This table contains calculated net spin moments per atom for 7 crystals that contain rhenium. Method: PBEsol. Program: FLEUR MaX-R8.1. Structures: relaxed with PBE prior to the calculations reported here. Unlike the other quantities, the mean atomic mass requires no calculation beyond the formula.

\begin{tabular}{lrrr}
\hline
crystal & structure & mean atomic mass (u) & net moment per atom (μB) \\
\hline
Cs2ReCl6 & Fm-3m & 74 & 0.3 \\
MnIn2Ni4Re & P4/mmm & 88 & 0.6 \\
InNi2Re & Heusler & 105 & 0.4 \\
FeRe2SnC & P4/mmm & 112 & 0.2 \\
FeCuRe2 & Pmm2 & 123 & 0.4 \\
GaNiPtRe & F-43m & 127 & 0.0 \\
FePt2Re & Pmmm & 158 & 0.0 \\
\hline
\end{tabular}

The table shows a tendency for the mean atomic mass to be lower in crystals whose net spin moment per atom is larger. The tendency does not hold in every case. Compare InNi2Re and Cs2ReCl6: the former has the larger net spin moment per atom (0.4 μB against 0.3 μB), but its mean atomic mass is higher (105 u against 74 u).